## Density and mean nearest-neighbour distance of crystals of space group Pmm2 that contain molybdenum

For 18 crystals of space group Pmm2 that contain molybdenum, the density and mean nearest-neighbour distance given here were calculated with PBEsol, using VASP.

| crystal | density (g/cm³) | mean nearest-neighbour distance (Å) |
|---|---|---|
| PtIrWMo | 18.732 | 2.72 |
| TaMoCN | 12.002 | 2.18 |
| NbW2MoC4 | 11.933 | 2.18 |
| Ta2WMoP4 | 10.722 | 2.47 |
| TaCr2MoN4 | 9.931 | 2.09 |
| TaWMo4P6 | 8.994 | 2.44 |
| Mo2AsC | 8.874 | 2.32 |
| Nb7MoN8 | 8.609 | 2.18 |
| HfTiWMoSi4 | 8.528 | 2.61 |
| NbMoC2 | 8.235 | 2.20 |
| NbCr2MoN4 | 7.959 | 2.08 |
| VCr2MoN4 | 7.493 | 2.04 |
| ZrMo3Si4 | 6.688 | 2.54 |
| NbAl4Ag2Mo | 6.685 | 2.74 |
| TiMoSnC | 6.577 | 2.20 |
| ReMoO6 | 5.810 | 1.85 |
| TiNbVMoSi4 | 5.765 | 2.56 |
| MoTeO6 | 4.845 | 1.85 |

No consistent relation between the mean nearest-neighbour distance and the density can be seen in these data. Averaged over the 5 crystals that contain tungsten, the density is 11.782 g/cm³. For the others it is 7.652 g/cm³.